# Gap between filled and empty levels and maximum atomic spin moment of point defects in crystals that contain sodium

Calculated values of the gap between filled and empty levels and maximum atomic spin moment are reported for 9 point defects in crystals that contain sodium. SIESTA 5.4.2 was used throughout, with PBE as the method. The structures used here were obtained from a preceding relaxation with PBEsol.

```
crystal,crystal structure,defect,gap between filled and empty levels (eV),max. spin moment of an atom (μB)
Na3SbO3,I-43m,"Sb vacancy, cell of 27 atoms",0.00,0.77
NaScO2,R-3m,"Sc vacancy, cell of 27 atoms",0.00,0.36
Na2CO3,C2/m,25% B,0.00,0.27
Na2MnCl4,Pbam,"Cu interstitial, cell of 29 atoms",0.00,4.50
Na2GeO3,Cmc2_1,"Al-doped, cell of 36 atoms",0.09,0.40
NaRhO2,R-3m,"H interstitial, cell of 29 atoms",0.60,0.56
Na3VO4,I-42m,"V vacancy, cell of 31 atoms",0.79,0.26
NaLiTa2O6,R3,"Ta vacancy (site 1 of 2), cell of 39 atoms",0.83,0.31
K2Na3F5,R-3m,"H interstitial, cell of 31 atoms",2.63,0.57
```

No consistent trend linking the gap between filled and empty levels to the maximum atomic spin moment can be identified from the values listed. Nearly the same maximum atomic spin moment is calculated for the H interstitial in NaRhO2 (0.56 μB) and the H interstitial in K2Na3F5 (0.57 μB), while the values of the gap between filled and empty levels, 0.60 eV and 2.63 eV, are clearly different.